Crystals of space group P4/mmm: formation energy and net spin moment per atom

For 12 crystals of space group P4/mmm, formation energy and net spin moment per atom were calculated with PBEsol using Quantum ESPRESSO. The results are given below.

```
crystal	formation energy (eV/atom)	net moment per atom (μB)
Sr2IrSnO6	-1.9269	0.081
Ca2MnZnO6	-1.9330	0.196
BaTi2Sb2S	-1.0079	0.278
La2MnAlSe6	-1.0687	0.380
Ba2MnFeO6	-2.1349	0.692
MnCuTe2	0.0441	1.019
Mn6ZnAgN2	-0.2289	1.071
Fe2Co4GePb	0.0823	1.206
Fe2CoPd5	-0.0547	1.238
Fe2PdPt	-0.1420	1.617
Mn2ZnNi	0.0743	1.801
Mn2CoNi	0.0404	2.181
```

The formation energy ranges from -2.1349 eV/atom for Ba2MnFeO6 to 0.0823 eV/atom for Fe2Co4GePb. Formation energy and net spin moment per atom tend to move together here. Crystals with a higher formation energy mostly show a larger net spin moment per atom. The tendency does not hold for MnCuTe2 compared with Fe2PdPt. With formation energy values of 0.0441 eV/atom and -0.1420 eV/atom, their net spin moments per atom are 1.019 μB and 1.617 μB, so the net spin moment per atom of MnCuTe2 is smaller. The mean formation energy is -1.9983 eV/atom among the 3 crystals that contain oxygen and -0.2512 eV/atom among the rest.